The table below lists the ionisation energy, minimum direct gap and energy above the bulk of 7 sheets that contain phosphorus, all calculated with rVV10 in the unnamed code.

| crystal | form | ionisation energy (eV) | minimum direct gap (eV) | energy above the bulk (J/m²) |
|---|---|---|---|---|
| BP | 4 layers | 5.231 | 0.232 | 0.39 |
| AlB3P4 | 2 layers | 5.231 | 0.310 | 0.39 |
| Ge3As2P | 2 layers | 5.065 | 0.864 | 0.48 |
| GaAsP2Se6 | single layer | 5.337 | 1.131 | 0.32 |
| AgBP2S6 | 2 layers | 5.820 | 1.160 | 0.30 |
| SiP | 2 layers | 5.474 | 1.417 | 0.38 |
| MgPSe3 | 3 layers | 6.051 | 1.895 | 0.34 |

In this set, MgPSe3 stands at the top in ionisation energy, with 6.051 eV, and Ge3As2P at the bottom, with 5.065 eV. A higher ionisation energy usually goes together with a larger minimum direct gap in this table. Not every pair follows this rule. With 5.231 eV against 5.065 eV, BP has a higher ionisation energy than Ge3As2P, but its minimum direct gap is smaller: 0.232 eV compared with 0.864 eV.